# Density of states near the Fermi level, lattice parameter a and Fermi velocity of crystals with the Heusler structure that contain ruthenium

The table lists density of states near the Fermi level, lattice parameter a and Fermi velocity for 13 crystals with the Heusler structure that contain ruthenium. All values are calculated with PBEsol in VASP 6.6.1.

```
crystal  DOS within 0.2 eV of the Fermi level (states/eV per atom)   a (Å)  mean Fermi velocity (×10⁵ m/s)
TaRu2Sn                                                        1.1  6.3184                             2.1
TaAgRu2                                                        1.3  6.2265                             3.0
ScZn2Ru                                                        1.0  6.1954                             3.4
AgRu2W                                                         0.9  6.1671                             3.3
AlRuMo2                                                        1.2  6.1668                             3.4
TaZn2Ru                                                        0.4  6.0870                             5.2
V2RuW                                                          0.6  6.0187                             3.1
Ru2ReSi                                                        1.4  6.0053                             2.4
Ga2IrRu                                                        0.3  6.0022                             7.3
Ni2RuSn                                                        1.2  5.9721                             1.6
CdNi2Ru                                                        1.4  5.9674                             1.6
NiRuGe2                                                        0.9  5.9608                             3.7
Ni2RuGe                                                        1.2  5.7718                             1.7
```

Lattice parameter a is largest for TaRu2Sn (6.3184 Å) and smallest for Ni2RuGe (5.7718 Å). Lattice parameter a and Fermi velocity show no clear relation in this table. Lattice parameter a hardly separates Ru2ReSi and Ga2IrRu (6.0053 Å, 6.0022 Å), but Fermi velocity does (2.4 ×10⁵ m/s, 7.3 ×10⁵ m/s).